## Table of electron affinity, ionisation energy and minimum direct gap for films with (11-20) faces

This memo reports electron affinity, ionisation energy and minimum direct gap for 11 films with (11-20) faces. All values come from vdW-DF2 calculations in SIESTA. A prior PBE relaxation fixes the structures used here.

| crystal | crystal structure | film | electron affinity (eV) | ionisation energy (eV) | minimum direct gap (eV) |
|---|---|---|---|---|---|
| K2HCl(11-20) | R-3m | 4.3 Å | 0.74 | 4.23 | 3.49 |
| ZnGeSeC(11-20) | R3m | 5.3 Å | 4.53 | 4.84 | 0.46 |
| Ga2SbAs(11-20) | P3m1 | 4.2 Å | 3.78 | 5.26 | 1.48 |
| MgSnN2(11-20) | P3m1 | 6.9 Å | 4.89 | 5.37 | 0.48 |
| Al5As3P2(11-20) | R3m | 6.0 Å | 4.86 | 5.44 | 0.60 |
| Ga2PN(11-20) | P3m1 | 7.1 Å | 4.57 | 5.58 | 1.01 |
| B2PN(11-20) | R3m | 5.8 Å | 4.31 | 5.68 | 1.37 |
| Na3ICl2(11-20) | P-3m1 | 8.5 Å | 2.49 | 5.70 | 3.21 |
| KCaCO3F(11-20) | P-6m2 | 5.2 Å | 1.87 | 5.79 | 3.92 |
| ZnGeN2(11-20) | R3m | 8.1 Å | 5.42 | 5.80 | 0.40 |
| LiNbO3(11-20) | R3c | 5.2 Å | 3.78 | 7.05 | 3.41 |

The minimum direct gap gives no useful indication of the ionisation energy here.